Computed elastic constant C33 and lattice parameter a: crystals of space group P6mm

UPET calculations with PET-OMat-S give the elastic constant C33 and lattice parameter a listed here for 8 crystals of space group P6mm.

| crystal | C33 (GPa) | a (Å) |
|---|---|---|
| Sr2Zn5Ag5 | 105 | 5.73 |
| YHf3Mn3Ge6 | 218 | 5.64 |
| YTa3Mn3Ge6 | 273 | 5.47 |
| YV3Mn3Ge6 | 321 | 5.21 |
| ZrCo6SiGe5 | 426 | 5.03 |
| HfCo6SiGe5 | 431 | 5.01 |
| TiCo6Si3Ge3 | 438 | 4.94 |
| VCo6Si3Ge3 | 427 | 4.93 |

Of all crystals here, Sr2Zn5Ag5 has the largest lattice parameter a and VCo6Si3Ge3 the smallest. A lower elastic constant C33 is mostly found in crystals whose lattice parameter a is larger. HfCo6SiGe5 does not fit this trend. Its lattice parameter a is larger than that of VCo6Si3Ge3 (5.01 Å against 4.93 Å), yet its elastic constant C33 is higher (431 GPa against 427 GPa). Split by whether they contain silicon, the crystals give mean lattice parameter a values of 4.98 Å (4 crystals) and 5.51 Å (the rest).